Here we consider 17 crystals of space group R3m and report their minimum direct gap and formation energy, which were calculated at the PBEsol level with VASP. The mean atomic mass listed in the table follows from the formula alone and was not computed. Whether all of these crystals can be prepared is not something these calculations can show, and a number of them exist only on paper.

| crystal | mean atomic mass (u) | minimum direct gap (eV) | formation energy (eV/atom) |
|---|---|---|---|
| ZrHf2TiO8 | 52 | 2.0 | -3.406 |
| Zr2HfTiO8 | 45 | 2.1 | -3.381 |
| SrCaTi2O6 | 32 | 2.1 | -3.251 |
| NaNbO3 | 33 | 3.2 | -2.593 |
| YCuSeO | 62 | 1.0 | -1.817 |
| ScInCd3O6 | 54 | 0.5 | -1.685 |
| Na2Hf3Cl8 | 67 | 0.4 | -1.565 |
| CsGeI3 | 117 | 0.4 | -1.016 |
| LiSbSO | 44 | 2.0 | -0.995 |
| LiInAsCl | 58 | 0.9 | -0.849 |
| Zn3Cd2S5 | 58 | 1.4 | -0.706 |
| ZnGaPS | 50 | 1.8 | -0.588 |
| HfGe2N4 | 54 | 1.1 | -0.544 |
| Zn3Cd3SnSe7 | 86 | 0.5 | -0.508 |
| Ga3In2P5 | 59 | 0.8 | -0.289 |
| SiGe9 | 68 | 0.2 | 0.009 |
| Si5Ge3 | 45 | 1.0 | 0.010 |

The minimum direct gap ranges from 0.2 eV for SiGe9 to 3.2 eV for NaNbO3. On the whole, the minimum direct gap is smaller where the mean atomic mass is higher, although the trend is not strict. An example of an exception is provided by YCuSeO and ScInCd3O6. The mean atomic mass is higher for YCuSeO (62 u) than for ScInCd3O6 (54 u), but the minimum direct gap is larger for YCuSeO, at 1.0 eV against 0.5 eV.